### A look at density and volume per atom in crystals that contain tin

Calculations with PW91, run in VASP 6.6.1, supplied the density and volume per atom of the 19 crystals that contain tin collected in the table below. The mean atomic mass listed in the table is not a result of the calculations. It follows directly from the chemical formula.

```
crystal                density (g/cm³)  mean atomic mass (u)  volume per atom (Å³)
SiGe6Sn5 (P31m)                    5.1                 88.12                 28.56
SrSnB2O6 (R-3)                     4.4                 32.39                 12.31
SiSn (P3m1)                        4.3                 73.40                 28.12
GeSn4C3 (P-43m)                    6.2                 72.94                 19.56
Zn4Si2GeSnN8 (P1)                  5.5                 38.82                 11.69
VSnPbC (P3m1)                      7.6                 97.22                 21.36
SnPb2S3 (Immm)                     6.6                104.88                 26.30
Zr2NiPdSn2 (P-4m2)                 7.8                 97.50                 20.64
GaSn2 (fluorite)                   6.1                102.38                 27.70
SnSb (rock salt)                   6.7                120.23                 29.73
TiNiSn (half-Heusler)              7.1                 75.09                 17.58
GeSn4C3 (P3m1)                     6.2                 72.94                 19.43
SiSn2Pb (P-4m2)                    5.8                118.18                 33.81
Y2TiSnO6 (R32)                     4.9                 44.04                 15.00
Si6GeSn (R3m)                      3.3                 44.98                 22.56
SrCaTiSnO6 (Pmmm)                  5.1                 39.03                 12.80
Si6SnPb (R3m)                      4.2                 61.80                 24.46
SnP (rock salt)                    5.7                 74.84                 21.95
BaSrZrSnO6 (F-43m)                 6.1                 53.09                 14.54
```

In most cases, the crystals with the higher mean atomic mass are also the ones with the larger volume per atom. TiNiSn and Si6GeSn go against the tendency: TiNiSn has the higher mean atomic mass of the two (75.09 u against 44.98 u), while its volume per atom is smaller (17.58 Å³ against 22.56 Å³).

A second exception involves Zr2NiPdSn2 and SiSn: Zr2NiPdSn2 has the higher mean atomic mass, 97.50 u against 73.40 u, yet its volume per atom is smaller, at 20.64 Å³ compared with 28.12 Å³ for SiSn. The largest volume per atom in the table belongs to SiSn2Pb, at 33.81 Å³, while Zn4Si2GeSnN8 sits at the other end with 11.69 Å³. Averaged over the 4 crystals that contain oxygen, the volume per atom comes to 13.66 Å³. The remaining crystals average 23.56 Å³.